This brief covers 11 nitrogen vacancies in crystals that contain nitrogen. Their gap between filled and empty levels and maximum atomic spin moment, as listed in the table, were calculated with PBE in SIESTA 5.4.2. The crystal structures had been relaxed beforehand with PBEsol.

| crystal | crystal structure | defect | gap between filled and empty levels (eV) | max. spin moment of an atom (μB) |
|---|---|---|---|---|
| Si2N2O | Cmc2_1 | N vacancy, cell of 29 atoms | 0.710 | 0.339 |
| AlBN2 | P3m1 | N vacancy (next to 1 Al and 3 B), −1% biaxial strain in the (0001) plane, cell of 35 atoms | 0.000 | 0.198 |
| Zr3Si3N8 | R3 | N vacancy (next to 1 Si), cell of 27 atoms | 0.342 | 0.311 |
| Y2AlN3 | R3 | N vacancy (next to 1 Al and 3 Y), cell of 23 atoms | 0.000 | 0.170 |
| ZrHf2Si3N8 | P1 | N vacancy (site 8 of 8), cell of 27 atoms | 0.047 | 0.271 |
| Si3N4 | P6_3/m | N vacancy (site 1 of 2), cell of 27 atoms | 0.000 | 0.204 |
| AlB5N6 | R3 | N vacancy (site 1 of 4), cell of 47 atoms | 0.304 | 0.570 |
| Hf3Ge3N8 | R3 | N vacancy (next to 1 Ge and 2 Hf), cell of 27 atoms | 0.150 | 0.330 |
| MgSiN2 | Pna2_1 | N vacancy (site 2 of 2), cell of 31 atoms | 0.427 | 0.281 |
| GaAl3N4 | P-43m | N vacancy, cell of 31 atoms | 0.000 | 0.227 |
| ScAl5N6 | Cm | N vacancy (site 1 of 6), cell of 35 atoms | 0.000 | 0.305 |

As a rule, though not without exception, the crystals with a larger maximum atomic spin moment also show a larger gap between filled and empty levels. The tendency does not hold for the N vacancy in Hf3Ge3N8 and the N vacancy in MgSiN2. Although the N vacancy in Hf3Ge3N8 has a larger maximum atomic spin moment (0.330 μB, against 0.281 μB for the N vacancy in MgSiN2), its gap between filled and empty levels of 0.150 eV is smaller than the 0.427 eV of the N vacancy in MgSiN2. The largest maximum atomic spin moment in the table belongs to the N vacancy in AlB5N6 (0.570 μB). The smallest belongs to the N vacancy in Y2AlN3 (0.170 μB).